### Computed substitution energy and maximum gap near the Fermi level of point defects in crystals that contain sulfur

The values in this table are substitution energy and maximum gap near the Fermi level for 10 point defects in crystals that contain sulfur, calculated in VASP at the r2SCAN+D3(BJ) level.

\begin{tabular}{lrrrr}
\hline
crystal & crystal structure & defect & substitution energy (eV) & max. gap near the Fermi level (eV) \\
\hline
Sb2S3 & Pnma & As-doped, cell of 40 atoms & 1.759 & 1.238 \\
SnS2 & P6\_3mc & Lu-doped, cell of 24 atoms & -2.579 & 1.123 \\
Al4Se3S & P3m1 & Sn-doped, cell of 32 atoms & 1.899 & 1.405 \\
SnSeS & P2/m & I-doped, cell of 24 atoms & 0.270 & 0.915 \\
PtSnSe2S2 & P3m1 & Ga-doped, cell of 24 atoms & 0.344 & 0.604 \\
WSeS & P-6m2 & Nb-doped, cell of 24 atoms & -1.199 & 0.850 \\
HfSnS4 & P3m1 & Sc-doped, cell of 24 atoms & 0.863 & 1.262 \\
Ga2SeS & R3m & P-doped, cell of 28 atoms & 1.773 & 1.274 \\
WS2 & P6\_3/mmc & Ir-doped, cell of 24 atoms & 4.116 & 0.216 \\
Sn4Se7S & P3m1 & Sb-doped, cell of 36 atoms & 1.919 & 0.232 \\
\hline
\end{tabular}

Comparing the substitution energy with the maximum gap near the Fermi level across the table, no obvious trend shows up. Compare Sn-doped Al4Se3S with Sb-doped Sn4Se7S: the substitution energy is 1.899 eV versus 1.919 eV, nearly equal, but the maximum gap near the Fermi level is 1.405 eV versus 0.232 eV. The energies given are for neutral defects, taking the pure elements as the source and sink of atoms.